Using MACE with MACE-MPA-0, I calculated the volume per atom and formation energy of 11 crystals of three elements, as listed below.

| crystal | volume per atom (Å³) | formation energy (eV/atom) |
|---|---|---|
| NbGaO4 (P2/c) | 11.12 | -2.42 |
| FeCo2Ni3 (C2/m) | 11.13 | -0.03 |
| TaInO4 (P-4m2) | 11.59 | -2.38 |
| NbBiO4 (P-4m2) | 12.59 | -2.01 |
| Fe7Pd6Pt (P4/mmm) | 14.04 | -0.08 |
| MnCoPt2 (Pmmm) | 14.14 | -0.24 |
| InNi2Ge (Heusler) | 14.52 | -0.03 |
| La3TaO7 (Cmcm) | 15.23 | -3.56 |
| Ga2NiAg (Amm2) | 17.14 | -0.06 |
| Pd4Se3O (I-42m) | 19.06 | -0.33 |
| TiSiO4 (Ima2) | 23.11 | -3.03 |

In this table the volume per atom and the formation energy showed no clear relation.